# Crystals of three elements: Young's modulus, mean nearest-neighbour distance, longitudinal speed of sound and Debye temperature

UPET calculations at the PET-MAD-S 1.6 level were carried out for 17 crystals of three elements, and the resulting Young's modulus, mean nearest-neighbour distance, longitudinal speed of sound and Debye temperature are tabulated below.

```
crystal   structure  Young's modulus (GPa)  mean nearest-neighbour distance (Å)  longitudinal speed of sound (km/s)  elastic Debye temperature (K)
Si4SnC5          Cm                  370.6                               1.9074                               9.745                          885.8
Sc3InN4        R-3m                  334.4                               2.2500                               8.316                          729.3
Nb4CN3         Cmmm                  307.3                               2.1668                               7.210                          573.0
ZnSiN2         R-3m                  301.8                               1.9835                               8.254                          721.1
Al4Rh3Ru      Im-3m                  286.0                               2.5828                               6.461                          525.9
Nb4P3C         P3m1                  240.5                               2.4373                               6.878                          505.7
Nb2AsP           Cm                  239.4                               2.5560                               6.323                          469.8
IrAsS        Pmn2_1                  232.1                               2.3786                               5.317                          397.3
Ge2SnN4       I-42d                  213.6                               1.8767                               6.782                          527.9
GaBP2           R3m                  196.7                               2.0894                               7.688                          609.9
ZrHf3Re8       P3m1                  138.8                               2.7301                               3.724                          224.4
ZrTaV4         Pmma                  133.2                               2.6552                               4.933                          325.3
Ga2InP3       I-4m2                  107.6                               2.4017                               5.469                          369.5
V6BiSb3         R3m                  104.0                               2.6685                               4.476                          278.8
Pb3Se2S        Immm                   61.4                               3.0300                               3.228                          188.7
ZnCdTe2        P3m1                   37.8                               2.6972                               3.260                          166.3
CsHg4As3     P4/mmm                   25.1                               2.8957                               2.092                          116.1
```

The Debye temperature is mostly higher where the Young's modulus is higher. Against this trend, the Debye temperature of Nb4P3C (505.7 K) is lower than that of GaBP2 (609.9 K), even though the Young's modulus of Nb4P3C (240.5 GPa) is higher than that of GaBP2 (196.7 GPa).

A further exception is given by Nb2AsP and Ge2SnN4. The Young's modulus of Nb2AsP (239.4 GPa) is higher than that of Ge2SnN4 (213.6 GPa), yet the Debye temperature of Nb2AsP (469.8 K) is lower than that of Ge2SnN4 (527.9 K). Among the crystals listed, Si4SnC5 has the highest Young's modulus, at 370.6 GPa, and CsHg4As3 the lowest, at 25.1 GPa.